### Computed band gap, density, mean nearest-neighbour distance and formation energy for a set of crystals that contain strontium

This entry collects the band gap, density, mean nearest-neighbour distance and formation energy of 12 crystals that contain strontium. The values are results of PBEsol calculations performed with Quantum ESPRESSO 7.5.

| crystal | structure | band gap (eV) | density (g/cm³) | mean nearest-neighbour distance (Å) | formation energy (eV/atom) |
|---|---|---|---|---|---|
| SrSe2C2N2 | C2/c | 3.18 | 3.528 | 1.5654 | −0.298 |
| SrFePdGe2 | I-4m2 | 0.00 | 7.069 | 2.6142 | −0.499 |
| SrPd2Ge2 | I4/mmm | 0.00 | 7.618 | 2.6776 | −0.738 |
| Ba3Sr3Mn2N6 | P-6 | 0.00 | 5.049 | 2.1321 | −0.815 |
| Sr3AlN3 | P6_3/m | 0.53 | 4.209 | 2.1393 | −0.920 |
| SrCa2P2 | P-3m1 | 1.54 | 2.757 | 2.8931 | −1.155 |
| SrHfN2 | R-3m | 0.25 | 8.699 | 2.3372 | −1.557 |
| SrPbO3 | I4/mcm | 0.23 | 7.767 | 2.2416 | −1.786 |
| SrSe | rock salt | 2.04 | 4.653 | 3.0977 | −2.077 |
| SrCaTaGaO6 | I-4 | 4.30 | 6.660 | 2.0806 | −2.855 |
| Sr2TiNbO6 | P4/mmm | 0.00 | 5.506 | 2.1221 | −3.128 |
| BaSrHf2O6 | Cmmm | 3.64 | 8.009 | 2.2071 | −3.467 |

The largest mean nearest-neighbour distance in the table belongs to SrSe (3.0977 Å). The smallest is that of SrSe2C2N2 (1.5654 Å). For the crystals listed, knowledge of the band gap gives little indication of the mean nearest-neighbour distance.